The density and mean nearest-neighbour distance of 16 crystals that contain titanium were calculated with SevenNet-l3i5 in SevenNet and are tabulated below.

| crystal | structure | density (g/cm³) | mean nearest-neighbour distance (Å) |
|---|---|---|---|
| KTiPBr2 | P-6m2 | 3.148 | 2.67 |
| HfTi3S8 | Cm | 3.858 | 2.35 |
| SrTiN2 | P-6m2 | 4.322 | 2.27 |
| Ti2Si3Ge | P2/c | 4.798 | 2.56 |
| TiFeS2 | P-3m1 | 4.890 | 2.41 |
| TiMoSi4 | Amm2 | 4.976 | 2.48 |
| Ti3TaSi8 | Cm | 5.201 | 2.51 |
| TiSiGe | C2/c | 5.449 | 2.58 |
| TiSiGe | P2/c | 5.463 | 2.56 |
| TiCrCN | R3m | 5.540 | 2.04 |
| Ti3WO8 | Immm | 5.656 | 1.97 |
| LiLaHfTiO6 | F-43m | 6.100 | 2.13 |
| ZrHfTi2O8 | I-4 | 6.242 | 1.91 |
| Ti3VMn4B4 | Amm2 | 6.350 | 2.18 |
| Ti4Al3CoCu8 | P4/mmm | 6.375 | 2.57 |
| TiGa3 | I4/mmm | 6.691 | 2.69 |

The mean nearest-neighbour distance ranges from 1.91 Å for ZrHfTi2O8 to 2.69 Å for TiGa3. The density of these crystals shows no clear dependence on their mean nearest-neighbour distance.